## Mean nearest-neighbour distance and Debye temperature for a set of crystals that contain lithium

The following values of mean nearest-neighbour distance and Debye temperature were calculated for 9 crystals that contain lithium with WC, using SIESTA.

| crystal | mean nearest-neighbour distance (Å) | elastic Debye temperature (K) |
|---|---|---|
| LiPdSn2 (Heusler) | 2.912 | 169.5 |
| Li2S (P6_3/mmc) | 2.489 | 500.0 |
| LiNbO3 (R3c) | 1.929 | 570.5 |
| LiAg2Br3 (Cmmm) | 2.810 | 177.2 |
| LiPSe2 (P4/mmm) | 2.592 | 377.4 |
| LiPd (R-3m) | 2.614 | 312.5 |
| Li2LuYF8 (I-4) | 1.965 | 340.9 |
| Li2Zn (P6/mmm) | 2.543 | 375.0 |
| SrLi4N2 (I4_1/amd) | 2.081 | 496.3 |

At 2.912 Å, the mean nearest-neighbour distance of LiPdSn2 is the largest in the set. That of LiNbO3, 1.929 Å, is the smallest. The Debye temperature is mostly lower where the mean nearest-neighbour distance is larger, though not in every case. The tendency does not hold for Li2S and Li2LuYF8. The mean nearest-neighbour distance of Li2S is larger, 2.489 Å against 1.965 Å, but its Debye temperature, 500.0 K, is higher than that of Li2LuYF8, 340.9 K.